### Computed bulk modulus and shear modulus for crystals that contain iron

What follows is a set of 13 crystals that contain iron, with the bulk modulus and shear modulus of each worked out by calculation with PET-OMat-S in UPET.

```json
[
  {"crystal": "AlGaFeF9", "structure": "P3m1", "bulk modulus (GPa)": 107.84, "shear modulus (GPa)": 53.34},
  {"crystal": "MnFe14Co", "structure": "Cmmm", "bulk modulus (GPa)": 144.17, "shear modulus (GPa)": 83.56},
  {"crystal": "MnFeCo2", "structure": "C2/m", "bulk modulus (GPa)": 151.42, "shear modulus (GPa)": 80.77},
  {"crystal": "MnFe2CoNi8", "structure": "P4/mmm", "bulk modulus (GPa)": 161.08, "shear modulus (GPa)": 91.78},
  {"crystal": "Fe2CoPd", "structure": "Pmma", "bulk modulus (GPa)": 166.47, "shear modulus (GPa)": 53.62},
  {"crystal": "FeCo8", "structure": "I4/mmm", "bulk modulus (GPa)": 174.32, "shear modulus (GPa)": 86.87},
  {"crystal": "FeCoNi2", "structure": "Pmma", "bulk modulus (GPa)": 180.18, "shear modulus (GPa)": 93.25},
  {"crystal": "FeNi7", "structure": "Cmmm", "bulk modulus (GPa)": 183.39, "shear modulus (GPa)": 96.11},
  {"crystal": "FeCoNi5Pt", "structure": "Immm", "bulk modulus (GPa)": 195.58, "shear modulus (GPa)": 93.33},
  {"crystal": "VFeP", "structure": "half-Heusler", "bulk modulus (GPa)": 205.39, "shear modulus (GPa)": 121.40},
  {"crystal": "FeNi2Mo2", "structure": "C2/m", "bulk modulus (GPa)": 218.33, "shear modulus (GPa)": 77.33},
  {"crystal": "AlFe5Si4", "structure": "P4/mmm", "bulk modulus (GPa)": 223.13, "shear modulus (GPa)": 126.29},
  {"crystal": "FeCoB2", "structure": "Pbcm", "bulk modulus (GPa)": 270.17, "shear modulus (GPa)": 130.22}
]
```

No crystal in the table has a bulk modulus above that of FeCoB2, which comes to 270.17 GPa, and none falls below that of AlGaFeF9, at 107.84 GPa. On the whole, crystals with a higher bulk modulus also have a higher shear modulus, though the rule is not strict. The trend is not without exceptions. The bulk modulus of FeNi2Mo2 is higher than that of MnFe2CoNi8, 218.33 GPa compared with 161.08 GPa, but the shear modulus of FeNi2Mo2 is lower: 77.33 GPa against 91.78 GPa.